In the following table, 9 films with (100) faces are compared by their band gap and ionisation energy. These values come from calculations with PBE in CP2K 2026.2.

```
crystal,crystal structure,film,band gap (eV),ionisation energy (eV)
ScPO4(100),I-4,11.4 Å,2.7,6.6
HfTiO4(100),Pmn2_1,7.8 Å,3.9,7.5
Si3Pb2C5(100),C2,3.7 Å,0.4,4.1
AlGa4Sb5(100),Imm2,8.8 Å,0.6,4.5
GaIn2N3(100),I-4m2,5.2 Å,0.5,5.2
SiGeO4(100),C2,4.2 Å,4.1,8.1
GaInN2(100),Pmn2_1,10.2 Å,0.8,5.5
Si3Sn(100),Fmm2,"8.1 Å, H-capped",1.3,4.8
Mg2ZnO3(100),C2/m,12.8 Å,2.4,5.2
```

Of the crystals in the table, SiGeO4(100) has the highest ionisation energy, at 8.1 eV, and Si3Pb2C5(100) has the lowest ionisation energy, at 4.1 eV. There is a general tendency for the band gap and the ionisation energy to rise together, so a larger band gap usually comes with a higher ionisation energy.

An exception is Si3Sn(100): its band gap is larger than that of GaIn2N3(100) (1.3 eV against 0.5 eV), yet its ionisation energy is lower (4.8 eV against 5.2 eV). Taking only the 4 crystals that contain oxygen, the mean ionisation energy comes out as 6.8 eV, compared with 4.8 eV for the remaining ones.